### Crystals that contain boron: volumes per atom

Calculated values of volumes per atom are tabulated for 13 crystals that contain boron. The method is r2SCAN and the program VASP 6.6.1. The mean atomic mass is not a calculated result. It follows from the formula.

```
crystal            mean atomic mass (u)  volume per atom (Å³)
B2As3 (P-3m1)                     49.28                 15.14
BN (wurtzite)                     12.41                  5.91
RhIr2B2 (I4/mmm)                 101.79                 11.35
TiB (rock salt)                   29.34                 11.64
BN (P4/mmm)                       12.41                  9.52
YB (rock salt)                    49.86                 19.31
AgB2 (P6/mmm)                     43.16                 10.66
TiB (zinc blende)                 29.34                 15.23
BN (Amm2)                         12.41                  9.04
FeB4 (Pnnm)                       19.82                  7.12
CaB6 (Pm-3m)                      14.99                 10.11
BAs3 (Pm-3n)                      58.89                 16.75
B6As (R-3m)                       19.97                  9.23
```

Of all the entries, YB has the largest volume per atom, at 19.31 Å³. The smallest is that of BN (wurtzite), at 5.91 Å³. The volume per atom and the mean atomic mass tend to rise together. The tendency does not hold for BN (P4/mmm) and FeB4. Although BN (P4/mmm) has the larger volume per atom of the two (9.52 Å³, 7.12 Å³), its mean atomic mass of 12.41 u is lower than the 19.82 u of FeB4. Splitting the table, the 3 crystals that contain nitrogen average 8.16 Å³ in volume per atom, while the others average 12.65 Å³.